## Crystals that contain silver and their density and volume per atom

We calculated density and volume per atom for 21 crystals that contain silver with LDA, using SIESTA, and put the results in the table below. The mean atomic mass is fixed by the formula alone and isn't an output of the calculations.

| crystal | structure | mean atomic mass (u) | density (g/cm³) | volume per atom (Å³) |
|---|---|---|---|---|
| AlCd2AgTe4 | I-42m | 108.8 | 5.77 | 31.30 |
| Ag2HgSiTe4 | I-42m | 119.4 | 6.72 | 29.48 |
| InAgTeSe | I2_12_12_1 | 107.3 | 6.08 | 29.32 |
| Al2CuAgTe4 | Ama2 | 92.0 | 5.39 | 28.32 |
| Al2CuAgTe4 | Aem2 | 92.0 | 5.42 | 28.17 |
| Li3Ag3I5Br | P3m1 | 88.2 | 5.89 | 24.87 |
| NaAgSe | P4/nmm | 69.9 | 5.30 | 21.93 |
| InAgSe2 | R-3m | 95.2 | 7.37 | 21.43 |
| CaAgAs | P6_3/mmc | 74.3 | 5.89 | 20.96 |
| AgGaS2 | I-42d | 60.4 | 4.86 | 20.65 |
| YInAg2 | Heusler | 104.9 | 8.83 | 19.71 |
| ZrAg | P4/nmm | 99.5 | 8.76 | 18.88 |
| In2Ag2Si | Cm | 94.7 | 8.36 | 18.81 |
| CuAg2Sn | P3m1 | 99.5 | 9.69 | 17.05 |
| ScGaAg2 | Heusler | 82.6 | 8.29 | 16.54 |
| AgAu3PtIr | P4mm | 181.0 | 18.98 | 15.83 |
| NiAgPCl | R3m | 58.2 | 6.12 | 15.82 |
| InCu2Ag | P-3m1 | 87.4 | 9.64 | 15.06 |
| AgIr3 | Cu3Au type | 171.1 | 19.81 | 14.34 |
| Al4Ni2CuAg | P4/mmm | 49.6 | 6.57 | 12.53 |
| LiAg3Pt2H4 | C2 | 72.5 | 11.22 | 10.73 |

- The largest volume per atom in the table belongs to AlCd2AgTe4, at 31.30 Å³, and the smallest to LiAg3Pt2H4, at 10.73 Å³.
- Crystals with a higher density mostly have a smaller volume per atom.
- Ag2HgSiTe4 and AgGaS2 don't follow the trend. The density of Ag2HgSiTe4 is 6.72 g/cm³, that of AgGaS2 4.86 g/cm³, yet Ag2HgSiTe4 has the larger volume per atom: 29.48 Å³ against 20.65 Å³.
- So Ag2HgSiTe4 has more volume per atom than AgGaS2 and is still denser. The reason is mass: on average its atoms weigh 119.4 u, against 60.4 u for AgGaS2.
- There's a further exception with NiAgPCl and YInAg2. The density of YInAg2 (8.83 g/cm³) is higher than that of NiAgPCl (6.12 g/cm³), and yet the volume per atom of YInAg2, 19.71 Å³, is larger than that of NiAgPCl, 15.82 Å³.
- Even though YInAg2 has the larger volume per atom, it is the denser of the two, because its atoms are heavier on average: 104.9 u against 58.2 u for NiAgPCl. Density is mean atomic mass over volume per atom, so that explains it.
- With density at 6.08 g/cm³ and 6.12 g/cm³, InAgTeSe and NiAgPCl are practically twins there, but not in volume per atom, where they have 29.32 Å³ and 15.82 Å³.